The table we put together listed the Debye temperature, shear modulus and density of 8 crystals that contain sulfur, all calculated with PET-OMAD-S in UPET.

| crystal | structure | elastic Debye temperature (K) | shear modulus (GPa) | density (g/cm³) |
|---|---|---|---|---|
| Pb2SeS | Imma | 190.5 | 23.87 | 8.05 |
| Cd3Hg3SeS5 | P3m1 | 171.2 | 14.33 | 6.37 |
| ZnHgSiSe2S2 | P-4 | 227.4 | 20.36 | 5.42 |
| Zn3SeS2 | Imm2 | 317.6 | 31.37 | 4.65 |
| MgWS4 | P2/c | 249.8 | 19.00 | 4.65 |
| GaInS3 | Cc | 239.1 | 17.05 | 3.92 |
| Mg3HgS4 | P-4m2 | 253.2 | 16.66 | 3.60 |
| Mg4TeS3 | Pm-3m | 437.7 | 43.49 | 3.38 |

As a tendency rather than a strict rule, the crystals with the higher densities had the lower Debye temperatures. Zn3SeS2 and GaInS3 were among the cases that broke the trend. With 4.65 g/cm³, Zn3SeS2 had a density that was higher than the 3.92 g/cm³ of GaInS3, and still its Debye temperature of 317.6 K was higher than the 239.1 K of GaInS3. Averaged over the 4 crystals that contain selenium, the density came to 6.12 g/cm³, and over the rest to 3.89 g/cm³. Pb2SeS stood out with the highest density of the set, 8.05 g/cm³, and Mg4TeS3 with the lowest density, 3.38 g/cm³.